**Young's modulus and elastic constant C33, computed for crystals that contain carbon**

Below you'll find the Young's modulus and elastic constant C33 of 9 crystals that contain carbon. Everything was calculated in MACE at the MACE-MPA-0 level.

```
crystal     structure  Young's modulus (GPa)  C33 (GPa)
Si4Ge2PbC3       P3m1                   81.8       77.2
ZrTa6SiC4       P-6m2                  204.7      352.9
Ni8CN          P4/mmm                  216.1      373.0
Ti4AlAsC2       P-6m2                  223.4      211.2
Ta3Nb4VC4        P3m1                  284.4      459.2
TiNb3SiC3        P3m1                  305.0      298.1
CrC           WC type                  329.2      588.6
TaNbV2C4       P4/mmm                  460.1      668.4
Hf2Ta3C5       I4/mmm                  555.8      698.0
```

Of all the crystals listed, Hf2Ta3C5 comes out with the highest Young's modulus, 555.8 GPa, while Si4Ge2PbC3 has the lowest, 81.8 GPa. There's a general trend here: the higher the Young's modulus, the higher the elastic constant C33, more or less. It doesn't hold for Ti4AlAsC2 compared with ZrTa6SiC4. Its Young's modulus is higher (223.4 GPa against 204.7 GPa), yet its elastic constant C33, at 211.2 GPa, is lower than that of ZrTa6SiC4, at 352.9 GPa. Take the 3 crystals that contain silicon: mean Young's modulus 197.2 GPa. The others: mean Young's modulus 344.8 GPa.